### Crystals of space group P3m1 that contain selenium, calculated band gaps

Below are band gaps of 11 crystals of space group P3m1 that contain selenium. We calculated them with VASP at the HSE06 level. The crystal structures were relaxed beforehand with r2SCAN+rVV10. The mean atomic mass is not a calculated result. It follows from the formula.

<table>
<tr><th>crystal</th><th>band gap (eV)</th><th>mean atomic mass (u)</th></tr>
<tr><td>GeBi3SbSe7</td><td>0.72</td><td>114.51</td></tr>
<tr><td>W2Te2SeS</td><td>0.59</td><td>122.32</td></tr>
<tr><td>ZrGaIn7Se7</td><td>0.00</td><td>94.84</td></tr>
<tr><td>Ge2Sb2Se5</td><td>0.00</td><td>87.07</td></tr>
<tr><td>Mo4Te7Se</td><td>0.78</td><td>113.00</td></tr>
<tr><td>GaIn7TeSe7</td><td>0.93</td><td>97.12</td></tr>
<tr><td>Nb2Te2SeS</td><td>0.00</td><td>92.01</td></tr>
<tr><td>ZnGeSe</td><td>0.00</td><td>72.33</td></tr>
<tr><td>WMo2Te4Se2</td><td>0.92</td><td>116.01</td></tr>
<tr><td>CdGeSe</td><td>0.00</td><td>88.00</td></tr>
<tr><td>W2TeSe3</td><td>1.29</td><td>122.03</td></tr>
</table>

The 3 crystals that contain tungsten have a mean band gap of 0.93 eV. The others average 0.30 eV. A larger band gap mostly goes with a higher mean atomic mass here. Compare GaIn7TeSe7 (band gap 0.93 eV, mean atomic mass 97.12 u) with W2Te2SeS (band gap 0.59 eV, mean atomic mass 122.32 u). Here the crystal with the larger band gap has the lower mean atomic mass.